We used VASP with PBEsol to calculate the elastic constant C13 and volume per atom of 10 crystals of space group R-3. The table shows the values.

| crystal | C13 (GPa) | volume per atom (Å³) |
|---|---|---|
| LiAsCl6 | 12.57 | 22.122 |
| MgSiSe3 | 37.33 | 21.003 |
| CsSbF6 | 3.78 | 18.279 |
| SnPbO3 | 24.67 | 16.478 |
| ScInBi2O6 | 43.96 | 14.280 |
| Ca2ScBiO6 | 76.72 | 13.188 |
| NaSbO3 | 26.89 | 13.164 |
| RbAlC2O6 | 39.38 | 12.152 |
| MgSnB2O6 | 79.88 | 9.620 |
| Al6TeO12 | 157.68 | 9.145 |

The elastic constant C13 tends to fall as the volume per atom rises. The tendency does not hold for MgSiSe3 and SnPbO3. Although the volume per atom of MgSiSe3 is larger (21.003 Å³ against 16.478 Å³), its elastic constant C13 is higher (37.33 GPa against 24.67 GPa).

A second deviation occurs for ScInBi2O6 and NaSbO3. Although the volume per atom of ScInBi2O6 is larger (14.280 Å³ against 13.164 Å³), its elastic constant C13 is higher (43.96 GPa against 26.89 GPa). The largest volume per atom in the table is that of LiAsCl6, 22.122 Å³. The smallest is that of Al6TeO12, 9.145 Å³. The mean volume per atom is 12.575 Å³ over the 7 crystals that contain oxygen and 20.468 Å³ over the remaining ones.